The table below gives the calculated formation energies of 8 crystals of space group Amm2, obtained with PBEsol in GPAW 26.7.0. The mean atomic mass is not a calculated result but follows from the formula.

```
crystal        mean atomic mass (u)  formation energy (eV/atom)
La2Hg3Pt3                    183.10                      −0.642
In4Ag3Au2Sn                  129.55                      −0.038
Al2NiCu2Ag3                   70.42                      −0.103
Ti3CoPd2Ge3                   70.36                      −0.714
Zn2Cu4SiGeSe8                 69.84                      −0.358
Co5Pd                         66.85                       0.054
TaVSi4                        57.37                      −0.363
Li4Co4As3P                    43.27                      −0.555
```

Knowing the formation energy of a crystal here says little about its mean atomic mass. The highest formation energy belongs to Co5Pd (0.054 eV/atom), the lowest formation energy to Ti3CoPd2Ge3 (−0.714 eV/atom).